Calculated density, band gap, maximum zone-centre phonon frequency without LO shift and minimum optical phonon frequency of crystals that contain oxygen

In the table I have put together the density, band gap, maximum zone-centre phonon frequency without LO shift and minimum optical phonon frequency of 14 crystals that contain oxygen. I calculated every value myself in VASP 6.6.1 at the PBEsol level.

```
crystal                   density (g/cm³)  band gap (eV)  max. phonon at Γ, no LO shift (cm⁻¹)  min. optical phonon at Γ (cm⁻¹)
In2TeO2 (I4/mmm)                     7.45          0.000                                   538                           -36.39
Y2BiO2 (I4/mmm)                      7.08          0.000                                   537                            62.97
SrCeAlO4 (I4mm)                      6.20          0.000                                   714                           114.31
CaWO3 (cubic perovskite)             7.41          0.000                                   717                           -73.85
Ag2Ge2O3 (R-3m)                      6.83          0.603                                   642                          -119.09
VInO4 (P2/c)                         5.79          1.641                                   805                            89.49
BaCaTiO4 (I4mm)                      4.96          1.771                                   609                          -100.76
NaO (P-62m)                          2.63          1.818                                   869                           148.31
NaHf2BiO6 (P4/mmm)                   8.48          1.981                                   802                          -155.65
Zn4SiGeO8 (I-4)                      4.96          2.290                                   882                            90.00
BaLa2ZrO6 (P2_1/c)                   5.96          2.340                                   673                           -59.09
CaTiO3 (Pnma)                        4.08          2.401                                   792                            53.78
CaSeO4 (I4_1/a)                      4.11          3.389                                   831                           141.58
AlNO4 (P3_121)                       2.96          5.514                                  1046                            87.66
```

In general I found that a larger band gap goes together with a lower density, but not in every case. An example that breaks the pattern is NaHf2BiO6 compared with SrCeAlO4. Its band gap (1.981 eV) is larger than that of SrCeAlO4 (0.000 eV), and still its density (8.48 g/cm³) is higher than the 6.20 g/cm³ of SrCeAlO4. I found the highest density for NaHf2BiO6, at 8.48 g/cm³, while the lowest belongs to NaO, at 2.63 g/cm³.

The band gaps in this report come from PBEsol, which usually gives smaller values than measurements do. I have listed imaginary phonon frequencies as negative numbers in the table. Wherever one appears, the structure is not stable in this form.